**Table of minimum direct gap, density and formation energy for crystals that contain titanium**

The table below lists the minimum direct gap, density and formation energy of 17 crystals that contain titanium, calculated with r2SCAN in the unnamed code. The mean atomic mass is not a result of the calculations. It follows directly from the chemical formula.

```
crystal             minimum direct gap (eV)  density (g/cm³)  formation energy (eV/atom)  mean atomic mass (u)
HfTiPb2O6 (Pmm2)                       2.74            8.996                       -2.64                    74
HfTiO4 (I4_1/a)                        3.84            7.573                       -3.55                    48
HfTiO4 (I4_1md)                        2.93            7.000                       -3.52                    48
BaSrHfTiO6 (F-43m)                     2.95            6.853                       -3.53                    55
BaSrTiPbO6 (Pmm2)                      2.24            6.787                       -2.64                    58
ScHfTiCuO6 (R3)                        1.41            6.260                       -3.07                    43
HfTiGe2O6 (I4mm)                       3.08            5.871                       -2.36                    47
Ba2SrTi3O9 (Pmm2)                      2.71            5.700                       -3.42                    43
Zr2TiGeO8 (I-4)                        3.95            5.617                       -3.17                    36
Sr2ZrTiO6 (Pmm2)                       3.34            5.133                       -3.49                    41
ZrTi3O8 (P2)                           3.17            4.662                       -3.41                    30
ZrTi3O8 (Cmmm)                         2.46            4.564                       -3.39                    30
Ca2TiSiO6 (Fm-3m)                      2.88            4.111                       -3.28                    25
MgZrTiO5 (Cmc2_1)                      3.82            4.073                       -3.37                    30
MgTiF6 (R-3)                           5.19            2.734                       -3.77                    23
TiSiO4 (C2)                            4.16            2.213                       -3.08                    23
TiSiO4 (P-3m1)                         3.77            1.926                       -3.03                    23
```

A higher density mostly goes with a higher mean atomic mass in this table. An exception: HfTiO4 (I4_1/a) has a higher density than BaSrTiPbO6 (7.573 g/cm³ and 6.787 g/cm³), but the mean atomic mass of HfTiO4 (I4_1/a), 48 u, is lower than that of BaSrTiPbO6, 58 u. The volume per atom of BaSrTiPbO6 is 14.094 Å³, that of HfTiO4 (I4_1/a) is 10.611 Å³. This difference outweighs the heavier atoms of BaSrTiPbO6, and so BaSrTiPbO6 is less dense than HfTiO4 (I4_1/a).